# Reading a table of crystals of space group I4_1md: band gap, mean nearest-neighbour distance and density

The table below lists the band gap, mean nearest-neighbour distance and density of 8 crystals of space group I4_1md, all calculated with AM05 in SIESTA.

```
crystal	band gap (eV)	mean nearest-neighbour distance (Å)	density (g/cm³)
Al2TeS2	2.6	2.35	3.2
Ga2TeS2	2.1	2.36	4.3
In2TeS2	1.6	2.55	4.3
NbNO	1.0	1.94	5.2
NbP	0.0	2.52	6.6
NbAs	0.0	2.61	8.1
NbN	0.2	2.21	8.3
TaN	0.5	2.20	15.2
```

Setting the band gap against the mean nearest-neighbour distance, we find no consistent pattern in these crystals. Looking down the mean nearest-neighbour distance column, the values run from 1.94 Å for NbNO up to 2.61 Å for NbAs.